The maximum zone-centre phonon frequency without LO shift, density, minimum optical phonon frequency and Young's modulus given below for 11 crystals of space group P2/m were obtained from EAM calculations performed with LAMMPS.

\begin{tabular}{lrrrr}
\hline
crystal & max. phonon at Γ, no LO shift (cm⁻¹) & density (g/cm³) & min. optical phonon at Γ (cm⁻¹) & Young's modulus (GPa) \\
\hline
Ni2AgAu & 231 & 12.195 & 45.9 & 102.4 \\
Fe3Co8Pd & 296 & 8.854 & 67.7 & 131.2 \\
CoNiPt2 & 254 & 16.486 & 71.6 & 171.2 \\
W3Mo5 & 275 & 13.527 & 137.3 & 353.1 \\
ZrW2Mo & 266 & 13.546 & 106.2 & 275.3 \\
FeCo3Ni4 & 318 & 8.769 & 122.2 & 183.0 \\
Co2Cu & 307 & 8.854 & 106.5 & 165.0 \\
FeNi2 & 466 & 9.176 & 146.3 & 353.9 \\
TaMo7 & 282 & 11.162 & 94.7 & 304.9 \\
CoAg & 246 & 9.689 & 32.9 & 133.9 \\
CoNi2Cu & 316 & 8.916 & 132.3 & 197.5 \\
\hline
\end{tabular}

In most cases, a crystal whose Young's modulus is higher also has a minimum optical phonon frequency that is higher. TaMo7 and FeCo3Ni4 provide a counterexample. The Young's modulus of TaMo7 is higher (304.9 GPa against 183.0 GPa), but the minimum optical phonon frequency of TaMo7 is lower (94.7 cm⁻¹ against 122.2 cm⁻¹).

The 3 crystals that contain molybdenum have a mean Young's modulus of 311.1 GPa, compared with 179.8 GPa for the remainder. The Young's modulus ranges from 102.4 GPa for Ni2AgAu to 353.9 GPa for FeNi2.